## Outward shift of the neighbours and defect formation energy of germanium vacancies in crystals that contain germanium

Below are calculated outward shift of the neighbours and defect formation energy for 9 germanium vacancies in crystals that contain germanium. Method: PBEsol, program: GPAW.

```
crystal   crystal structure                                                                               defect  mean outward shift of neighbours (Å)  defect formation energy (eV)
Ge4Sn                  Imm2                                           Ge vacancy (site 5 of 5), cell of 29 atoms                                -0.480                         2.080
SiGe2                  F222   Ge vacancy (next to 4 Si), −1% biaxial strain in the (110) plane, cell of 29 atoms                                -0.459                         3.089
SiGe3                  C2/m                                 Ge vacancy (next to 2 Ge and 2 Si), cell of 31 atoms                                -0.379                         2.971
Si5Ge3                 Cmm2                                 Ge vacancy (next to 1 Ge and 3 Si), cell of 31 atoms                                -0.359                         3.116
SiGe                   Imm2                                 Ge vacancy (next to 2 Ge and 2 Si), cell of 31 atoms                                -0.321                         2.642
GeSb2Te4                  –                                                  Ge vacancy, sheet, cell of 27 atoms                                -0.292                         1.489
SiGe7                   R3m  Ge vacancy (site 2 of 3), +1.6% biaxial strain in the (111) plane, cell of 31 atoms                                -0.189                         2.962
GeSe                    R3m                                                         Ge vacancy, cell of 31 atoms                                 0.021                         0.739
GeC                   P-6m2                                                         Ge vacancy, cell of 35 atoms                                 0.226                         3.034
```

Defect formation energy and outward shift of the neighbours don't follow each other in any obvious way here. All defects here are neutral. Their energies are for atoms exchanged with the pure elements.